# Computed Young's modulus, bulk modulus, minimum optical phonon frequency and volume per atom of crystals of three elements

Here you will find calculated values of the Young's modulus, bulk modulus, minimum optical phonon frequency and volume per atom for 11 crystals of three elements. The calculations were done with PET-OMAD-S in UPET 0.3.1.

```
crystal    structure  Young's modulus (GPa)  bulk modulus (GPa)  min. optical phonon at Γ (cm⁻¹)  volume per atom (Å³)
K4CdBi2         R-3m                   13.4               10.82                            20.19                  45.7
KCu4S3        P4/mmm                   46.8               50.03                            61.17                  16.8
WSnO5         Pmc2_1                   66.8               30.54                            54.81                  15.8
MgPb2Se3       P-3m1                   69.2               50.28                            41.82                  25.7
Ca4CCl4       I4/mmm                   71.2               50.63                            48.02                  21.1
In2Cd3Pt3       Pmm2                   75.5              120.29                            43.70                  17.8
Al6As5P           Cm                   94.4               69.85                            69.04                  22.5
CsW2S6         Fd-3m                   97.2               59.12                          -155.87                  26.7
LaRu2As2      I4/mmm                  151.6              117.47                            88.84                  18.3
YIn5N6          P2/m                  230.7              160.64                           100.70                  12.9
Ta3Al4C6        R-3m                  341.2              220.61                            79.69                  11.1
```

There is a tendency, with some exceptions, for the volume per atom to be smaller in crystals where the minimum optical phonon frequency is higher. Compare Al6As5P with In2Cd3Pt3. Although Al6As5P has the higher minimum optical phonon frequency (69.04 cm⁻¹, against 43.70 cm⁻¹ for In2Cd3Pt3), its volume per atom of 22.5 Å³ is larger than the 17.8 Å³ of In2Cd3Pt3.

In the phonon tables, a negative frequency is the usual way of writing an imaginary one. Such a value means that the structure is not stable in this form.